Calculated values of band gap and formation energy are tabulated for 14 crystals of space group I-4. The method is PBEsol and the program VASP. The mean atomic mass is fixed by the formula and is not an output of the calculations.

```
crystal      band gap (eV)  mean atomic mass (u)  formation energy (eV/atom)
AgGeBO4                1.6                 36.47                       -1.62
Au2SnPbTe4             0.0                153.78                       -0.02
LiLaW2O8               4.0                 53.46                       -2.56
Ga2CdO4                1.8                 45.12                       -1.65
HfHg2Se4               1.0                127.94                       -0.50
ZnCdSnPbAs4            0.0                100.42                       -0.03
Al2CuAgTe4             1.1                 91.97                       -0.29
VAlSe4                 0.3                 65.63                       -0.50
ZnSi2GeN4              0.0                 31.28                       -0.55
ZrSi2GeSe8             0.0                 70.98                       -0.39
GaTlCu2S4              0.0                 66.18                       -0.42
GaInCu2Se4             0.0                 78.44                       -0.43
AlGaHgTe4              1.1                115.38                       -0.30
Pb9C                   0.0                187.68                        0.43
```

On the whole, the mean atomic mass is higher where the formation energy is higher. The tendency does not hold for ZrSi2GeSe8 and HfHg2Se4. Although ZrSi2GeSe8 has the higher formation energy of the two (-0.39 eV/atom, -0.50 eV/atom), its mean atomic mass of 70.98 u is lower than the 127.94 u of HfHg2Se4. The highest formation energy belongs to Pb9C (0.43 eV/atom) and the lowest to LiLaW2O8 (-2.56 eV/atom). Averaged over the 3 crystals that contain oxygen, the formation energy is -1.94 eV/atom, against -0.27 eV/atom for the rest.